Listed below are 9 single layers together with their maximum atomic spin moment and mean nearest-neighbour distance, as calculated with LDA using the unnamed plane-wave code.

```
crystal      max. spin moment of an atom (μB)  mean nearest-neighbour distance (Å)
NiBr2                                   1.311                               2.4626
VO2                                     0.731                               1.9048
Ta3CrTe3Se5                             1.420                               2.5176
Ta3CrTe8                                2.375                               2.6689
MnBr2                                   4.308                               2.6193
Ta3CrTe4Se4                             2.225                               2.5588
MgMnBr4                                 4.297                               2.6216
Ta3CrTe7Se                              1.380                               2.6151
Ta3CrSe8                                1.584                               2.4943
```

The largest maximum atomic spin moment in the table belongs to MnBr2 (4.308 μB), the smallest to VO2 (0.731 μB). In general, a larger mean nearest-neighbour distance goes with a larger maximum atomic spin moment, although the trend is not strict. Ta3CrTe8 and MnBr2 run against this tendency. Ta3CrTe8 has the larger mean nearest-neighbour distance of the two (2.6689 Å and 2.6193 Å), while its maximum atomic spin moment is smaller (2.375 μB and 4.308 μB). A further exception is Ta3CrTe7Se against Ta3CrSe8: its mean nearest-neighbour distance is larger (2.6151 Å against 2.4943 Å), yet its maximum atomic spin moment is smaller (1.380 μB against 1.584 μB). A mean maximum atomic spin moment of 3.305 μB is found for the 3 crystals that contain bromine, compared with 1.619 μB for the rest. MgMnBr4 and Ta3CrTe7Se differ little in mean nearest-neighbour distance (2.6216 Å and 2.6151 Å) but markedly in maximum atomic spin moment (4.297 μB and 1.380 μB).